# Table of band gap and mean nearest-neighbour distance for crystals that contain oxygen

I ran LDA calculations in SIESTA for 10 crystals that contain oxygen, and the table gives their band gap and mean nearest-neighbour distance. The mean atomic mass column is derived from the formulas, not from the calculations.

```
crystal            structure  mean atomic mass (u)  band gap (eV)  mean nearest-neighbour distance (Å)
HgO                rock salt                   108          0.000                                2.391
CdSnO2                P2_1/m                    66          0.430                                2.125
CdO                 wurtzite                    64          0.000                                2.165
BaSrZrHfO6             F-43m                    59          3.324                                2.221
BaSb2O6                P-31m                    53          2.724                                2.095
SrSbO3      cubic perovskite                    51          0.000                                2.253
HfV2WO8                 Pmmm                    49          0.000                                1.945
Sr2NbRuO6             P4/mcc                    47          0.000                                2.093
GeO2                  P3_121                    35          3.110                                1.760
V2MnCrO7                  C2                    29          0.000                                1.788
```

The mean nearest-neighbour distance is largest for HgO (2.391 Å) and smallest for GeO2 (1.760 Å). Where the mean atomic mass is higher, the mean nearest-neighbour distance is mostly larger too. An exception to this is CdSnO2. Its mean atomic mass (66 u) is higher than that of SrSbO3 (51 u), yet its mean nearest-neighbour distance (2.125 Å) is smaller than the 2.253 Å of SrSbO3.